Below are 12 crystals of space group P-3m1 that contain fluorine. Their band gap, formation energy and volume per atom were calculated with PBEsol. The program was GPAW 26.7.0.

| crystal | band gap (eV) | formation energy (eV/atom) | volume per atom (Å³) |
|---|---|---|---|
| LuScF6 | 5.97 | −3.9090 | 12.72 |
| Cs2ZrF6 | 7.11 | −3.4446 | 19.25 |
| Cs2HfF6 | 7.38 | −3.4400 | 19.28 |
| CsRbZrF6 | 7.06 | −3.4279 | 18.27 |
| Cs2TiF6 | 5.03 | −3.2830 | 18.12 |
| CsRbSnF6 | 5.54 | −2.7733 | 18.05 |
| TiTl2F6 | 3.70 | −2.7118 | 15.86 |
| K3MgCd2F9 | 4.03 | −2.6910 | 15.28 |
| Cs5RbF6 | 5.40 | −2.6528 | 25.73 |
| Cs2NaF3 | 5.47 | −2.5804 | 21.33 |
| Tl2SnF6 | 4.08 | −2.2170 | 16.63 |
| K9Te3H2F | 2.96 | −1.0399 | 29.10 |

The highest formation energy in the table belongs to K9Te3H2F, at −1.0399 eV/atom. The lowest belongs to LuScF6, at −3.9090 eV/atom. Crystals with a larger band gap mostly have a lower formation energy. An exception is Cs2NaF3. Its band gap of 5.47 eV is larger than the 3.70 eV of TiTl2F6. Its formation energy of −2.5804 eV/atom is higher than the −2.7118 eV/atom of TiTl2F6. The formation energy has no steady trend in the series Cs2TiF6 −3.2830 eV/atom, Cs2ZrF6 −3.4446 eV/atom, Cs2HfF6 −3.4400 eV/atom. Here one element is replaced by heavier members of its group.